Calculations with PBEsol in Quantum ESPRESSO gave the minimum direct gap and volume per atom of 12 crystals that contain aluminium. The table shows the results. The column for mean atomic mass does not come from the calculations. It is taken from the formula.

| crystal | minimum direct gap (eV) | mean atomic mass (u) | volume per atom (Å³) |
|---|---|---|---|
| NbAlPb2O6 (Amm2) | 1.30 | 63.03 | 12.1 |
| MnAl2O4 (spinel) | 2.31 | 24.70 | 9.8 |
| CsAlC2O6 (R-3) | 4.87 | 27.99 | 13.0 |
| AlGa2As3 (Imm2) | 0.88 | 65.20 | 22.7 |
| SrLaTiAlO6 (F-43m) | 2.91 | 39.74 | 11.2 |
| Al2Ga2PN3 (Pm) | 0.27 | 33.30 | 12.9 |
| Al3In2As4P (Imm2) | 0.98 | 64.12 | 24.3 |
| ZnAlGaO4 (I-4) | 2.84 | 32.30 | 12.4 |
| AlGaIn2Sb4 (I-4) | 0.17 | 101.67 | 31.5 |
| InAlSb2 (F-43m) | 0.48 | 96.33 | 31.7 |
| AlAgAs2P2 (C2) | 1.15 | 57.77 | 20.4 |
| LaAlGa2O6 (R3) | 3.21 | 40.13 | 10.8 |

Crystals with a higher mean atomic mass mostly have a larger volume per atom as well. LaAlGa2O6 and CsAlC2O6 go against this trend. LaAlGa2O6 has the higher mean atomic mass of the two, 40.13 u against 27.99 u. Yet its volume per atom is smaller: 10.8 Å³ against 13.0 Å³. The mean atomic mass of NbAlPb2O6 (63.03 u) is close to that of Al3In2As4P (64.12 u). The volume per atom is not. It is 12.1 Å³ for NbAlPb2O6 and 24.3 Å³ for Al3In2As4P. Of all crystals here, InAlSb2 has the largest volume per atom, with 31.7 Å³. At the other end is MnAl2O4, with 9.8 Å³. Crystals that contain indium number 3. On average their volume per atom is 29.2 Å³, against 13.9 Å³ for the others.